Table of gap between filled and empty levels and maximum atomic spin moment for point defects in crystals that contain tungsten

This table gives calculated values of the gap between filled and empty levels and maximum atomic spin moment for 7 point defects in crystals that contain tungsten. The calculations were carried out with PBE in CP2K. The crystal structures were relaxed beforehand with a different method, r2SCAN.

| crystal | crystal structure | defect | gap between filled and empty levels (eV) | max. spin moment of an atom (μB) |
|---|---|---|---|---|
| K2WO4 | C2/m | W vacancy, cell of 27 atoms | 2.12 | 1.57 |
| GaCuW2O8 | P2 | 12.5% N | 1.34 | 0.68 |
| Cu2WP2Cl2 | – | Ta-doped, sheet, cell of 28 atoms | 0.24 | 0.35 |
| Zn6WTeN8 | Pm | 6.25% C | 0.22 | 0.52 |
| WMoSe2S2 | – | Bi-doped, sheet, cell of 36 atoms | 0.10 | 0.28 |
| WSeS | – | 14.3% Bi, sheet | 0.00 | 0.25 |
| WMoO6 | P4mm | O vacancy (next to 1 W), cell of 31 atoms | 0.00 | 0.00 |

Averaged over the 3 crystals that contain oxygen, the gap between filled and empty levels is 1.15 eV. For the remaining crystals the mean is 0.14 eV. In general, the gap between filled and empty levels is larger where the maximum atomic spin moment is larger, with some exceptions. The comparison of Zn6WTeN8 with 6.25% C with Ta-doped Cu2WP2Cl2 runs against this pattern. Although Zn6WTeN8 with 6.25% C has a larger maximum atomic spin moment (0.52 μB versus 0.35 μB), its gap between filled and empty levels of 0.22 eV is smaller than that of Ta-doped Cu2WP2Cl2 (0.24 eV).